# Films that contain hydrogen compared by surface energy and band gap

Take 8 films that contain hydrogen. Their surface energy and band gap, as listed below, were obtained from PBE calculations in VASP 6.6.1.

| crystal | crystal structure | film | surface energy (J/m²) | band gap (eV) |
|---|---|---|---|---|
| Cs3HBr2(11-20) | P-6m2 | 7.3 Å | 0.145 | 2.217 |
| Li2HIO(001) | Pnma | 13.2 Å | 0.190 | 3.760 |
| LiHF2(11-20) | R-3m | 7.6 Å | 0.260 | 7.352 |
| Sr2H3I(11-20) | P-3m1 | 10.6 Å | 0.384 | 2.364 |
| LuH2(110) | fluorite | 10.6 Å | 1.237 | 0.000 |
| NiH(110) | rock salt | 15.8 Å | 1.574 | 0.000 |
| ZrHfH4(010) | C2/m | 3.5 Å | 1.593 | 0.000 |
| TiMoHN(11-20) | R3m | 7.4 Å | 2.258 | 0.000 |

Put the surface energy next to the band gap. Where the surface energy is higher, the band gap is mostly smaller. Not every pair follows this. For LiHF2(11-20), the surface energy is 0.260 J/m², above the 0.145 J/m² of Cs3HBr2(11-20). But the band gap of LiHF2(11-20) is 7.352 eV, which is larger than the 2.217 eV of Cs3HBr2(11-20). In the table, TiMoHN(11-20) has the highest surface energy. That value is 2.258 J/m². At the other end sits Cs3HBr2(11-20), with 0.145 J/m².